**Exercise: change in volume per atom and distance to the site's neighbours across point defects in crystals that contain tin**

Using SevenNet with SevenNet-0, change in volume per atom and distance to the site's neighbours were computed for 12 point defects in crystals that contain tin, and these values make up the table below.

| crystal | crystal structure | defect | change in volume (%) | mean distance to neighbours (Å) |
|---|---|---|---|---|
| CuAu2Sn3 | P-3m1 | 16.7% Sb | 0.529 | 2.8283 |
| Ge3Sn3N8 | R3 | S-doped, cell of 28 atoms | 3.797 | 2.4080 |
| SiGe2Sn | P3m1 | As-doped, cell of 32 atoms | 0.003 | 2.4731 |
| Ge5SnN8 | R-3m | 20% Ga | 1.487 | 1.9873 |
| SiGe5Sn3C9 | P31m | In-doped, cell of 36 atoms | 0.282 | 2.1793 |
| Si4SnC5 | P3m1 | N-doped, cell of 30 atoms | −0.237 | 1.9194 |
| Si3Sn | P3m1 | Al-doped, cell of 36 atoms | −0.908 | 2.4553 |
| Si2GeSn2 | Imm2 | 12.5% In | 3.505 | 2.7147 |
| CuAuSn2 | P3m1 | 16.7% Bi | 2.459 | 2.9008 |
| Cs2SnCl6 | Fm-3m | Sr-doped, cell of 36 atoms | −0.689 | 3.5423 |
| Zn2GeSnO6 | R3 | F-doped, cell of 40 atoms | 1.801 | 2.2637 |
| Ge3Sn | P3m1 | 11.1% Sb | 0.290 | 2.6879 |

Of all entries, S-doped Ge3Sn3N8 shows the largest change in volume per atom (3.797 %), while Al-doped Si3Sn shows the smallest (−0.908 %). If the crystals are sorted by distance to the site's neighbours, the change in volume per atom column does not follow in any clear way.